Point defects in crystals that contain oxygen: defect formation energy, maximum shift of a host atom and gap between filled and empty levels

VASP 6.6.1 calculations with PBE supplied the defect formation energy, maximum shift of a host atom and gap between filled and empty levels of the 9 point defects in crystals that contain oxygen tabulated below.

\begin{tabular}{lrrrrr}
\hline
crystal & crystal structure & defect & defect formation energy (eV) & max. shift of a host atom (Å) & gap between filled and empty levels (eV) \\
\hline
ZrO2 & P4\_2/mnm & N interstitial, cell of 25 atoms & 4.4 & 0.723 & 1.217 \\
Mg2AlGa3O8 & Cm & O vacancy (site 6 of 6), cell of 27 atoms & 4.5 & 0.343 & 1.706 \\
W3MoO12 & P4 & W vacancy (site 2 of 3), cell of 31 atoms & 17.8 & 0.233 & 0.000 \\
WO3 & P-42\_1m & Li interstitial, cell of 33 atoms & -2.4 & 0.220 & 0.000 \\
Hf3GeO8 & P-43m & H interstitial, cell of 25 atoms & 3.6 & 0.197 & 0.000 \\
ZrHf3O8 & I-42m & Hf vacancy (site 2 of 2), cell of 23 atoms & 16.1 & 0.190 & 0.000 \\
AlGaO3 & Cm & Ga-on-Al antisite (6-fold site), cell of 30 atoms & 3.0 & 0.086 & 2.914 \\
LaAlO3 & I4/mcm & O vacancy (site 1 of 2), cell of 39 atoms & 6.1 & 0.071 & 1.275 \\
Mg3Zn2CdO6 & P3m1 & Zn-on-Mg antisite (site 2 of 3), cell of 36 atoms & 2.5 & 0.020 & 0.949 \\
\hline
\end{tabular}

Between the Zn-on-Mg antisite in Mg3Zn2CdO6, at 0.020 Å, and the N interstitial in ZrO2, at 0.723 Å, lie all other maximum shifts of a host atom of the table. No clear relation between defect formation energy and maximum shift of a host atom appears in this table. For these energies, the defects are taken as neutral and atoms are exchanged with the pure elements.